# A table of shear modulus, density of states near the Fermi level and maximum zone-centre phonon frequency without LO shift for crystals that contain titanium

Take 15 crystals that contain titanium. Their shear modulus, density of states near the Fermi level and maximum zone-centre phonon frequency without LO shift were worked out with PBEsol in VASP 6.6.1, and that is what the table shows. Keep in mind that the mean atomic mass is fixed by the formula and isn't calculated.

\begin{tabular}{lrrrrr}
\hline
crystal & structure & shear modulus (GPa) & mean atomic mass (u) & DOS within 0.2 eV of the Fermi level (states/eV per atom) & max. phonon at Γ, no LO shift (cm⁻¹) \\
\hline
TiTa2C3 & Immm & 227.52 & 74 & 0.302 & 682 \\
TiAl2 & fluorite & 8.70 & 34 & 0.638 & 326 \\
Ti3Al2W & P4/mmm & 66.15 & 64 & 0.668 & 331 \\
TiTaCuRu & P4mm & 73.91 & 98 & 0.600 & 275 \\
TiRu2 & Cmmm & 74.70 & 83 & 1.163 & 249 \\
Ti2VC3 & Immm & 209.12 & 30 & 0.331 & 696 \\
Li2TiAl & Heusler & 49.52 & 22 & 0.571 & 473 \\
Ti3Co3Si2Ge & P-62m & 101.27 & 50 & 0.745 & 439 \\
HfTi2C3 & Immm & 182.57 & 52 & 0.150 & 683 \\
HfTiN & Cmmm & 120.96 & 80 & 0.458 & 618 \\
TiMoN2 & Pmm2 & 248.00 & 43 & 0.084 & 629 \\
ZrTiC & R3m & 79.81 & 50 & 0.530 & 599 \\
Ti3Al2W3 & R32 & 69.70 & 94 & 1.116 & 339 \\
Ti3Rh2Mo & P4/mmm & 58.74 & 74 & 0.695 & 307 \\
TiAlCuIr & F-43m & 58.62 & 83 & 0.836 & 306 \\
\hline
\end{tabular}

Looking across the table, a higher shear modulus tends to come with a higher maximum zone-centre phonon frequency without LO shift. The tendency does not hold for every pair. TiRu2 has the higher shear modulus (74.70 GPa against 49.52 GPa for Li2TiAl), yet its maximum zone-centre phonon frequency without LO shift of 249 cm⁻¹ is lower than that of Li2TiAl, at 473 cm⁻¹. The 4 crystals that contain carbon have a mean shear modulus of 174.75 GPa, while the others average 84.57 GPa. TiMoN2 comes out with the highest shear modulus in the table, 248.00 GPa, while TiAl2 has the lowest, 8.70 GPa.